This section reports calculated bulk modulus, volume per atom and Debye temperature for 8 crystals of four elements. All values were obtained with PET-OMAD-S as implemented in UPET.

| crystal | bulk modulus (GPa) | volume per atom (Å³) | elastic Debye temperature (K) |
|---|---|---|---|
| TaNb2V2N5 (R3m) | 297 | 9.731 | 562.87 |
| ScAlInN3 (C2/c) | 195 | 10.751 | 679.32 |
| SrW2PbO8 (I-4) | 70 | 14.638 | 256.69 |
| PdPt3Si2Ge2 (Pm) | 166 | 15.448 | 298.52 |
| CaMg2AsN (P4/mmm) | 82 | 16.897 | 542.93 |
| MgCd2Hg3S6 (Cm) | 58 | 24.613 | 189.15 |
| Sn2Pb2Se3S (I4/mmm) | 51 | 26.739 | 199.75 |
| K4Mg4Sb3P (I4mm) | 23 | 29.615 | 235.86 |

Of the crystals in the table, ScAlInN3 has the highest Debye temperature at 679.32 K, and MgCd2Hg3S6 the lowest at 189.15 K. A higher Debye temperature mostly goes together with a higher bulk modulus in this table.

One departure from the trend concerns K4Mg4Sb3P and MgCd2Hg3S6. With a Debye temperature of 235.86 K, K4Mg4Sb3P lies above MgCd2Hg3S6 at 189.15 K, but its bulk modulus, 23 GPa, is lower than that of MgCd2Hg3S6, 58 GPa. The mean Debye temperature is 595.04 K for the 3 crystals that contain nitrogen and 235.99 K for all other crystals in the table.